# Crystals that contain calcium: minimum direct gaps

Below are the minimum direct gaps for 15 crystals that contain calcium, calculated with WC as implemented in FLEUR. Before these calculations, all structures had been relaxed with r2SCAN. The mean atomic mass does not depend on the calculations at all, as it is fixed by the formula.

```json
[
  {"crystal": "CaPbO3 (I4/mcm)", "mean atomic mass (u)": 59.1, "minimum direct gap (eV)": 0.3},
  {"crystal": "Ca3PbSe4 (Pmmm)", "mean atomic mass (u)": 80.4, "minimum direct gap (eV)": 1.9},
  {"crystal": "CaO2 (I4/mmm)", "mean atomic mass (u)": 24.0, "minimum direct gap (eV)": 3.0},
  {"crystal": "CaMg3Se4 (Cm)", "mean atomic mass (u)": 53.6, "minimum direct gap (eV)": 2.4},
  {"crystal": "BaCaZr2O6 (P4/mmm)", "mean atomic mass (u)": 45.6, "minimum direct gap (eV)": 3.5},
  {"crystal": "BaCaZr2O6 (Cmmm)", "mean atomic mass (u)": 45.6, "minimum direct gap (eV)": 3.3},
  {"crystal": "Ca4TeSe3 (Pm-3m)", "mean atomic mass (u)": 65.6, "minimum direct gap (eV)": 1.8},
  {"crystal": "Ca2ZrTiO6 (P4/mmm)", "mean atomic mass (u)": 31.5, "minimum direct gap (eV)": 2.0},
  {"crystal": "BaCaHf2O6 (P4/mmm)", "mean atomic mass (u)": 63.0, "minimum direct gap (eV)": 3.8},
  {"crystal": "CaZnO2 (R3m)", "mean atomic mass (u)": 34.4, "minimum direct gap (eV)": 1.6},
  {"crystal": "CaH2 (P6_3/mmc)", "mean atomic mass (u)": 14.0, "minimum direct gap (eV)": 2.2},
  {"crystal": "Sr2CaSe3 (P-3m1)", "mean atomic mass (u)": 75.4, "minimum direct gap (eV)": 2.7},
  {"crystal": "CaZr2PbO6 (Cmmm)", "mean atomic mass (u)": 52.6, "minimum direct gap (eV)": 3.0},
  {"crystal": "Ca2ZnWO6 (I4/m)", "mean atomic mass (u)": 42.5, "minimum direct gap (eV)": 3.1},
  {"crystal": "CsCaBr3 (cubic perovskite)", "mean atomic mass (u)": 82.5, "minimum direct gap (eV)": 4.6}
]
```

Looking at the minimum direct gap, the extremes are CsCaBr3 at 4.6 eV and CaPbO3 at 0.3 eV. The minimum direct gap does not follow the mean atomic mass in any clear way in this set.